Listed below are 9 crystals that contain copper, each with its maximum zone-centre phonon frequency without LO shift, c-axis product of resistivity and mean free path, mean nearest-neighbour distance and minimum optical phonon frequency as calculated with PBEsol in VASP.

| crystal | structure | max. phonon at Γ, no LO shift (cm⁻¹) | c-axis product of resistivity and mean free path (×10⁻¹⁶ Ω m²) | mean nearest-neighbour distance (Å) | min. optical phonon at Γ (cm⁻¹) |
|---|---|---|---|---|---|
| FeCu | P4/mmm | 285 | 7.4 | 2.44 | 191.2 |
| CuW | P4/mmm | 246 | 9.6 | 2.61 | 155.6 |
| Al4CuRu | I422 | 367 | 16.4 | 2.54 | 148.5 |
| CuRu3 | P4/mmm | 246 | 8.9 | 2.62 | 144.9 |
| CoCuMo2 | P4/mmm | 248 | 11.1 | 2.60 | 131.8 |
| AlCuPt2 | I-4m2 | 240 | 6.6 | 2.65 | 115.5 |
| Al2CuPt | P3m1 | 365 | 9.7 | 2.53 | 72.9 |
| TlCu2S2 | I4/mmm | 296 | 45.4 | 2.51 | 36.1 |
| ZnCu2P2 | I4/mmm | 498 | 17.0 | 2.39 | −58.8 |

The c-axis product of resistivity and mean free path ranges from 6.6 ×10⁻¹⁶ Ω m² for AlCuPt2 to 45.4 ×10⁻¹⁶ Ω m² for TlCu2S2. Where the c-axis product of resistivity and mean free path is larger, the maximum zone-centre phonon frequency without LO shift is usually higher too. One exception is CuW: its c-axis product of resistivity and mean free path is larger than that of FeCu (9.6 ×10⁻¹⁶ Ω m² against 7.4 ×10⁻¹⁶ Ω m²), yet its maximum zone-centre phonon frequency without LO shift, 246 cm⁻¹, is lower than that of FeCu, 285 cm⁻¹. Despite almost equal c-axis products of resistivity and mean free path, 9.6 ×10⁻¹⁶ Ω m² for CuW and 9.7 ×10⁻¹⁶ Ω m² for Al2CuPt, the two differ clearly in maximum zone-centre phonon frequency without LO shift: 246 cm⁻¹ against 365 cm⁻¹.

Negative values in the phonon table are the conventional way of listing imaginary frequencies. Where they occur, the structure is not stable in the form given.